Maximum shift of a host atom and outward shift of the neighbours of silicon vacancies

The values in the table are computed ones: the maximum shift of a host atom and outward shift of the neighbours of 6 silicon vacancies, from MEAM runs in LAMMPS.

| crystal | crystal structure | defect | max. shift of a host atom (Å) | mean outward shift of neighbours (Å) |
|---|---|---|---|---|
| Si5C | C2/m | Si vacancy (site 4 of 5), cell of 23 atoms | 1.490 | -0.44 |
| Si4C | R3m | Si vacancy (site 1 of 8), cell of 29 atoms | 0.774 | -0.28 |
| Si3C | P3m1 | Si vacancy (site 5 of 6), −0.5% biaxial strain in the (0001) plane, cell of 31 atoms | 0.363 | -0.19 |
| SiC | P3m1 | Si vacancy (site 1 of 5), cell of 39 atoms | 0.017 | -0.01 |
| Si13C3 | Pm | Si vacancy (site 4 of 13), cell of 31 atoms | 0.086 | 0.01 |
| Si7C | P-4m2 | Si vacancy (site 3 of 4), cell of 31 atoms | 0.037 | 0.04 |

Most crystals with a larger maximum shift of a host atom show a smaller outward shift of the neighbours, but this holds as a tendency rather than a rule. An example that breaks the trend is the Si vacancy in Si13C3, which has a larger maximum shift of a host atom than the Si vacancy in SiC (0.086 Å and 0.017 Å) but an outward shift of the neighbours that is larger (0.01 Å and -0.01 Å). The outward shift of the neighbours spans the range from -0.44 Å for the Si vacancy in Si5C to 0.04 Å for the Si vacancy in Si7C.